Point defects in crystals that contain carbon, maximum gap near the Fermi level and change in volume per atom

The table gives maximum gap near the Fermi level and change in volume per atom for 10 point defects in crystals that contain carbon, calculated with PBE in VASP.

```json
[
  {"crystal": "Si3SnC4", "crystal structure": "P3m1", "defect": "B-doped, cell of 32 atoms", "max. gap near the Fermi level (eV)": 0.383, "change in volume (%)": 0.697},
  {"crystal": "TiSiC2", "crystal structure": "P3m1", "defect": "N-doped, cell of 36 atoms", "max. gap near the Fermi level (eV)": 0.625, "change in volume (%)": -0.450},
  {"crystal": "CaH2CClO3", "crystal structure": "C2/m", "defect": "Br-doped, cell of 32 atoms", "max. gap near the Fermi level (eV)": 3.415, "change in volume (%)": 1.383},
  {"crystal": "Si4SnC5", "crystal structure": "R3m", "defect": "Ge-doped, cell of 40 atoms", "max. gap near the Fermi level (eV)": 1.249, "change in volume (%)": -1.731},
  {"crystal": "Cs4PdPtC4", "crystal structure": "P-3m1", "defect": "Co-doped, cell of 40 atoms", "max. gap near the Fermi level (eV)": 0.213, "change in volume (%)": -0.407},
  {"crystal": "Li3LaSeC", "crystal structure": "P3m1", "defect": "P-doped, cell of 24 atoms", "max. gap near the Fermi level (eV)": 1.484, "change in volume (%)": -1.057},
  {"crystal": "Si6SnC7", "crystal structure": "R3m", "defect": "4.76% B", "max. gap near the Fermi level (eV)": 0.852, "change in volume (%)": 1.012},
  {"crystal": "SiC", "crystal structure": "P6_3mc", "defect": "3.12% B", "max. gap near the Fermi level (eV)": 1.155, "change in volume (%)": 0.686},
  {"crystal": "Y2CBrN3", "crystal structure": "Cmmm", "defect": "S-doped, cell of 28 atoms", "max. gap near the Fermi level (eV)": 2.079, "change in volume (%)": 5.313},
  {"crystal": "LiBC", "crystal structure": "P6_3/mmc", "defect": "Ag-doped, cell of 54 atoms", "max. gap near the Fermi level (eV)": 0.774, "change in volume (%)": 2.286}
]
```

The table shows no clear tendency connecting change in volume per atom with maximum gap near the Fermi level. S-doped Y2CBrN3 has the largest change in volume per atom in the table, 5.313 %. The smallest belongs to Ge-doped Si4SnC5, with −1.731 %.